The table below gives calculated mean nearest-neighbour distance and layer spacing for 17 sheets that contain sulfur, obtained with PET-OMat-S+D3(BJ) as implemented in UPET 0.3.1.

```
crystal                             form  mean nearest-neighbour distance (Å)  layer spacing (Å)
SiS2                  parallel, S over S                                 2.30               6.42
Li3AlGa2S6                      3 layers                                 2.32               5.00
ScGaS3               parallel, S over Ga                                 2.34               9.13
GaS                             3 layers                                 2.34               7.68
MoS2                            4 layers                                 2.40               6.10
WS2         turned 180°, S over a hollow                                 2.41               6.15
Ga2SeS               parallel, S over Se                                 2.41               8.42
Mo2SeS3                         3 layers                                 2.42               6.21
WMoTeS3                         2 layers                                 2.45               6.49
Hf2TiS6                         2 layers                                 2.47               5.71
TiSn2S6                         2 layers                                 2.50               5.73
WTeS                            3 layers                                 2.52               6.46
In3Se2S                         2 layers                                 2.60               8.24
ZrHfSe3S                        3 layers                                 2.61               6.01
Sn4Se5S3                        2 layers                                 2.65               6.00
Sn4Se7S                         2 layers                                 2.69               6.04
Sc2Te2S                         2 layers                                 2.70               9.72
```

Across these entries, mean nearest-neighbour distance does not follow layer spacing in any obvious way. At 2.70 Å, the mean nearest-neighbour distance of Sc2Te2S is the largest in the table, whereas that of SiS2, at 2.30 Å, is the smallest.